## The volume per atom, band gap and effective electron mass of crystals of space group R32, as calculated

Here are 6 crystals of space group R32 with their volume per atom, band gap and effective electron mass, calculated with PBEsol using CP2K.

```json
[
  {"crystal": "GaInO3", "volume per atom (Å³)": 11.39, "band gap (eV)": 1.345, "electron mass (mₑ)": 0.161},
  {"crystal": "KLiNb2O6", "volume per atom (Å³)": 12.05, "band gap (eV)": 1.869, "electron mass (mₑ)": 0.478},
  {"crystal": "KLiTa2O6", "volume per atom (Å³)": 11.88, "band gap (eV)": 2.545, "electron mass (mₑ)": 0.476},
  {"crystal": "AlGaO3", "volume per atom (Å³)": 9.28, "band gap (eV)": 3.729, "electron mass (mₑ)": 0.300},
  {"crystal": "LuAlO3", "volume per atom (Å³)": 11.03, "band gap (eV)": 4.005, "electron mass (mₑ)": 0.383},
  {"crystal": "LaYAl2O6", "volume per atom (Å³)": 10.59, "band gap (eV)": 4.611, "electron mass (mₑ)": 2.008}
]
```

Crystals with a larger volume per atom mostly have a smaller band gap, though not in every case. KLiNb2O6 and GaInO3 go the other way. The volume per atom is 12.05 Å³ for KLiNb2O6 and 11.39 Å³ for GaInO3, so larger for KLiNb2O6, but the band gap of KLiNb2O6 is larger, 1.869 eV against 1.345 eV. Of all the crystals here, KLiNb2O6 has the largest volume per atom (12.05 Å³) and AlGaO3 the smallest (9.28 Å³).